### Crystals that contain vanadium: volume per atom and formation energy

For 12 crystals that contain vanadium I have put together the volume per atom and formation energy below. None of these numbers are measured. They come from PBE calculations run in VASP. Unlike the other columns, the mean atomic mass is simply worked out from the formula and is not a computed result.

```
crystal      structure  volume per atom (Å³)  mean atomic mass (u)  formation energy (eV/atom)
Ti3VC2N2          R-3m                   9.6                    31                      -1.233
Ti2VCN2           P3m1                   9.4                    31                      -1.281
V9CoB6            I4/m                  10.1                    36                      -0.633
CaV2PbO6        P4/mmm                  11.4                    45                      -2.307
TiVCo2Si2       Pmc2_1                  12.5                    45                      -0.706
Tb3VB5C2          Cmcm                  11.4                    55                      -0.369
HoV6Si2Ge4      P6/mmm                  15.2                    63                      -0.445
Ta2V2CN3         P-6m2                  10.1                    65                      -0.828
La2V3Ni9As7        P-6                  14.6                    71                      -0.631
TaVSi2            Cmmm                  14.5                    72                      -0.244
Ba6SrV10          R-3m                  30.4                    84                       0.738
NbVTe5            Amm2                  35.1                   112                      -0.064
```

Of the crystals in the table, Ba6SrV10 has the highest formation energy (0.738 eV/atom) and CaV2PbO6 the lowest formation energy (-2.307 eV/atom). On the whole, the formation energy goes up with the mean atomic mass: where the mean atomic mass is higher, the formation energy is mostly higher too. The tendency does not hold for CaV2PbO6 and Ti3VC2N2. Although CaV2PbO6 has a higher mean atomic mass (45 u against 31 u), its formation energy (-2.307 eV/atom) is lower than that of Ti3VC2N2 (-1.233 eV/atom). Keep in mind that calculations like these don't tell us whether all of these crystals can actually be made. Some of them exist only on paper.